# Point defects in crystals that contain aluminium, calculated change in volume per atom and maximum atomic spin moment

For 11 point defects in crystals that contain aluminium, unnamed-code calculations at the r2SCAN level give the change in volume per atom and maximum atomic spin moment shown below.

| crystal | crystal structure | defect | change in volume (%) | max. spin moment of an atom (μB) |
|---|---|---|---|---|
| LaAlO3 | R-3c | Hg-doped, cell of 70 atoms | 2.98 | 0.248 |
| AlFe3 | Fm-3m | 12.5% Pb | 2.32 | 2.697 |
| AlPt | P2_13 | 12.5% Mn | 1.17 | 3.889 |
| ZnAlNO | Pca2_1 | C-doped, cell of 32 atoms | 1.09 | 0.446 |
| AlGa4InN6 | Cm | C-doped, cell of 36 atoms | 0.72 | 0.288 |
| Sr2AlMoO6 | Fm-3m | Ta-doped, cell of 40 atoms | 0.67 | 0.633 |
| AlN | zinc blende | 3.7% Co | 0.26 | 2.718 |
| Mg2AlAgS4 | I-42m | Fe-doped, cell of 64 atoms | -0.44 | 3.429 |
| TiAlRu2 | Heusler | Mn-doped, cell of 32 atoms | -0.62 | 3.040 |
| Al5In3N8 | Pm | Ti-doped, cell of 32 atoms | -1.12 | 0.590 |
| Ba2AlOsO6 | Fm-3m | K-doped, cell of 30 atoms | -1.55 | 1.274 |

Sorting by change in volume per atom leaves the maximum atomic spin moment without a clear pattern. The maximum atomic spin moment is largest for AlPt with 12.5% Mn, at 3.889 μB, and smallest for Hg-doped LaAlO3, at 0.248 μB.